The table holds 15 films that contain sulfur. It lists their mean nearest-neighbour distance and surface energy. UPET was used to compute these with PET-OMat-S.

\begin{tabular}{lrrrr}
\hline
crystal & crystal structure & film & mean nearest-neighbour distance (Å) & surface energy (J/m²) \\
\hline
Pb4Te3S(100) & C2/m & 14.5 Å & 2.973 & 0.3 \\
Pb2SeS(100) & Pmmn & 6.5 Å & 2.925 & 0.5 \\
Ge2SnTe2S(010) & Cm & 8.4 Å & 2.645 & 0.2 \\
Cd2SeS(11-20) & P3m1 & 8.6 Å & 2.549 & 0.3 \\
Sc2S3(010) & C2/m & 21.9 Å & 2.532 & 0.5 \\
HgS(110) & zinc blende & 8.4 Å & 2.507 & 0.1 \\
ZnCd2Hg2S5(100) & Imm2 & 6.1 Å & 2.468 & 0.3 \\
Mg2SeS(11-20) & P3m1 & 6.2 Å & 2.441 & 0.5 \\
LiNbS2(11-20) & P6\_3/mmc & 5.1 Å & 2.420 & 1.2 \\
K2Ge2CS(11-20) & P3m1 & 5.2 Å & 2.416 & -0.2 \\
ZnCdSeS(11-20) & P3m1 & 8.1 Å & 2.398 & 0.3 \\
TiSnS4(110) & Imma & 5.1 Å & 2.360 & 0.2 \\
Zn2SeS(11-20) & R3m & 7.8 Å & 2.338 & 0.3 \\
GaInS3(11-20) & R3c & 9.5 Å & 2.335 & 0.2 \\
MgZn2CdS4(11-20) & P3m1 & 3.9 Å & 2.330 & 0.3 \\
\hline
\end{tabular}

The largest mean nearest-neighbour distance belongs to Pb4Te3S(100), with 2.973 Å. The smallest belongs to MgZn2CdS4(11-20), with 2.330 Å. The mean nearest-neighbour distance does not follow the surface energy in any clear way here.